This table collects calculated values for 13 point defects in crystals that contain yttrium. The properties shown are outward shift of the neighbours and maximum shift of a host atom, and every value comes from PBE calculations in VASP.

| crystal | crystal structure | defect | mean outward shift of neighbours (Å) | max. shift of a host atom (Å) |
|---|---|---|---|---|
| YAl3O6 | C2/m | Al vacancy (5-fold site), cell of 29 atoms | 0.126 | 0.50 |
| LaYAlGaO6 | R3 | Ga-on-La antisite, cell of 40 atoms | −0.393 | 0.40 |
| YSc4GaN6 | P2/m | Sc vacancy (site 2 of 2), cell of 23 atoms | 0.113 | 0.31 |
| LuYTa2O8 | C2 | Lu-on-Ta antisite (site 1 of 2), cell of 24 atoms | 0.225 | 0.27 |
| Y2Sc2AlN5 | Cm | Al-on-Y antisite (site 1 of 2), cell of 30 atoms | −0.096 | 0.19 |
| Y2GaInN4 | P-42m | In-on-Ga antisite, cell of 32 atoms | 0.174 | 0.18 |
| YMgAuPb | I-4m2 | Au-on-Pb antisite, −1% biaxial strain in the (001) plane, cell of 32 atoms | −0.148 | 0.16 |
| LaYTa2O8 | P2 | O vacancy (site 4 of 4), cell of 23 atoms | −0.035 | 0.16 |
| Li3YBi2 | P-3m1 | Li vacancy (14-fold site), cell of 35 atoms | −0.038 | 0.16 |
| La2LuY3O9 | Cm | La-on-Y antisite (site 1 of 3), cell of 30 atoms | 0.080 | 0.14 |
| YNi2B2C | I4/mmm | Y vacancy, cell of 29 atoms | 0.038 | 0.08 |
| YInN2 | P4/mmm | In-on-Y antisite, cell of 32 atoms | −0.012 | 0.06 |
| Y2O3 | P-3m1 | O vacancy (4-fold site), +1% biaxial strain in the (0001) plane, cell of 29 atoms | 0.003 | 0.06 |

Sorting the crystals by outward shift of the neighbours does not bring any order into the maximum shift of a host atom. In this table, the two properties are not clearly related. It helps to compare groups. Among the 3 crystals that contain aluminium, the maximum shift of a host atom averages 0.36 Å, whereas the remaining crystals average 0.16 Å.